Using the unnamed code, I obtained the formation energy, density of states near the Fermi level, mean nearest-neighbour distance and band gap of 6 crystals of space group R3 at the r2SCAN level. These calculated values are listed in the table.

\begin{tabular}{lrrrr}
\hline
crystal & formation energy (eV/atom) & DOS within 0.2 eV of the Fermi level (states/eV per atom) & mean nearest-neighbour distance (Å) & band gap (eV) \\
\hline
Ga7Sn & 0.1300 & 0.4 & 2.730 & 0.0 \\
TiNi4Si3 & -0.4349 & 0.6 & 2.364 & 0.0 \\
TaWMoAs3 & -0.2549 & 0.6 & 2.567 & 0.0 \\
TiFe2BiO6 & -1.9153 & 0.5 & 1.990 & 0.0 \\
Al3Co4Si & -0.3963 & 0.8 & 2.313 & 0.0 \\
MgZnW2O6 & -1.9968 & 0.5 & 1.988 & 0.0 \\
\hline
\end{tabular}

- Of the crystals in the table, Ga7Sn has the largest mean nearest-neighbour distance, 2.730 Å, and MgZnW2O6 has the smallest, 1.988 Å.
- On the whole, the mean nearest-neighbour distance rises with the formation energy: where the formation energy is higher, the mean nearest-neighbour distance is mostly larger too.
- This does not hold for Al3Co4Si and TiNi4Si3. Although Al3Co4Si has the higher formation energy (-0.3963 eV/atom against -0.4349 eV/atom), its mean nearest-neighbour distance (2.313 Å) is smaller than that of TiNi4Si3 (2.364 Å).